# Computed electron affinity, ionisation energy and minimum direct gap for films with (010) faces

The 10 films with (010) faces in the table were treated with LDA in CP2K 2026.2, and their electron affinity, ionisation energy and minimum direct gap are given as calculated. The calculations rest on structures relaxed earlier with PBE.

| crystal | crystal structure | film | electron affinity (eV) | ionisation energy (eV) | minimum direct gap (eV) |
|---|---|---|---|---|---|
| AlTlAsP(010) | Pm | 10.4 Å | 4.5 | 5.3 | 0.8 |
| SiGe2C3(010) | Cm | 6.4 Å | 4.5 | 4.8 | 0.7 |
| Ge2Sb2Te5(010) | Cm | 12.2 Å | 4.4 | 4.9 | 0.6 |
| Si3Ge5C2(010) | Cm | 3.7 Å | 4.4 | 5.0 | 0.8 |
| GaInAs2(010) | Cm | 10.5 Å | 4.4 | 5.0 | 0.6 |
| MgZnO2(010) | Cm | 8.3 Å | 4.1 | 6.1 | 1.9 |
| ZrTiPb2O6(010) | Amm2 | 4.0 Å | 3.9 | 5.3 | 1.5 |
| MgGeN2(010) | Pna2_1 | 10.0 Å | 3.8 | 5.8 | 2.0 |
| LaInCu2O4(010) | C2/m | 9.1 Å | 3.3 | 4.4 | 1.2 |
| ScHO2(010) | Pnma | 8.1 Å | 2.1 | 6.0 | 3.9 |

Crystals with a larger electron affinity tend to have a smaller minimum direct gap. Compared with Ge2Sb2Te5(010), AlTlAsP(010) has a larger electron affinity (4.5 eV against 4.4 eV) but a larger minimum direct gap (0.8 eV against 0.6 eV), contrary to the trend.

A further exception is MgZnO2(010), which has a larger electron affinity than LaInCu2O4(010) (4.1 eV against 3.3 eV) but a larger minimum direct gap (1.9 eV against 1.2 eV). Of the crystals listed, 4 contain oxygen. Their electron affinity averages 3.3 eV, that of the others 4.3 eV.